**Crystals of space group I4/mmm: formation energy and elastic constant C44**

Here we collect 6 crystals of space group I4/mmm together with their formation energy and elastic constant C44. Every value was calculated with PBEsol, using VASP.

```
crystal  formation energy (eV/atom)  C44 (GPa)
Zr2TaC3                       −0.86      179.2
ZrTi2C3                       −0.84      159.5
ZrTa2C3                       −0.76      178.5
NbGe2                         −0.37      157.8
Ta3Nb2                         0.00       52.4
Ta2Ag3                         0.28       88.1
```

The elastic constant C44 is highest for Zr2TaC3, at 179.2 GPa, and lowest for Ta3Nb2, at 52.4 GPa. On the whole, the elastic constant C44 is lower where the formation energy is higher, although this is a tendency and not a strict rule. ZrTa2C3 and ZrTi2C3 go against this. Although ZrTa2C3 has the higher formation energy of the two (−0.76 eV/atom and −0.84 eV/atom), its elastic constant C44 of 178.5 GPa is higher than the 159.5 GPa of ZrTi2C3. The mean elastic constant C44 is 172.4 GPa for the 3 crystals that contain zirconium and 99.4 GPa for all the others.